**Density, mean nearest-neighbour distance and Young's modulus of crystals that contain germanium**

This table covers 11 crystals that contain germanium. For each crystal it gives the density, mean nearest-neighbour distance and Young's modulus. The values come from calculations with PBE, run in GPAW.

\begin{tabular}{lrrrr}
\hline
crystal & structure & density (g/cm³) & mean nearest-neighbour distance (Å) & Young's modulus (GPa) \\
\hline
Mg4SiGe & P4/mmm & 2.52 & 2.7627 & 100 \\
GeAs3 & Im-3m & 6.11 & 2.7238 & 128 \\
GeS & rock salt & 4.36 & 2.7117 & 118 \\
Ta2NbGe6 & C222 & 10.02 & 2.6830 & 261 \\
TiGe & P6\_3/mmc & 4.62 & 2.5312 & 46 \\
SiGe7 & P-43m & 4.75 & 2.4640 & 106 \\
SiGe & Pm & 3.79 & 2.4061 & 131 \\
SiGe & Pmc2\_1 & 3.79 & 2.4042 & 132 \\
Si2Ge & I4\_1/amd & 3.31 & 2.3948 & 139 \\
Si2GePb3C6 & P31m & 7.76 & 2.0020 & 222 \\
SiGe2C3 & Cm & 4.86 & 1.7855 & 322 \\
\hline
\end{tabular}

In most cases, the crystal with the higher Young's modulus has the smaller mean nearest-neighbour distance. GeAs3 and TiGe form an exception. GeAs3 has the higher Young's modulus of the two, with 128 GPa against 46 GPa. Its mean nearest-neighbour distance, however, is larger, with 2.7238 Å against 2.5312 Å.